Listed here are in-plane Young's modulus and mean nearest-neighbour distance for 16 single layers. They were obtained from calculations with UPET 0.3.1 at the PET-MAD-S 1.6 level.

```
crystal     in-plane Young's modulus (N/m)  mean nearest-neighbour distance (Å)
MoTeSe                               91.10                               2.5985
B4PN3                               233.80                               1.5152
GeSiC2                              154.51                               1.8018
TaSe2                                68.09                               2.5997
TiS2                                 70.61                               2.4213
NbS2Cl2                              52.83                               2.3309
TiS3                                 89.77                               2.2420
Sn2Pb2SeS3                           44.35                               2.6348
MgI2                                 29.75                               2.9270
Mo3Se2S4                            114.59                               2.4347
SrSnI2F2                             47.62                               2.7891
Si3GeC4                             156.68                               1.7940
Bi2Te2Se                             45.88                               3.0618
ZnHgBr4                              10.97                               2.6624
MgCl2                                40.01                               2.5081
InSe                                 50.48                               2.6519
```

There is a tendency for the mean nearest-neighbour distance to be smaller in crystals whose in-plane Young's modulus is higher, with some exceptions. A counterexample is MoTeSe against NbS2Cl2: its in-plane Young's modulus is higher (91.10 N/m against 52.83 N/m), but its mean nearest-neighbour distance of 2.5985 Å is larger than the 2.3309 Å of NbS2Cl2. Of the crystals listed, B4PN3 has the highest in-plane Young's modulus, at 233.80 N/m, and ZnHgBr4 the lowest, at 10.97 N/m.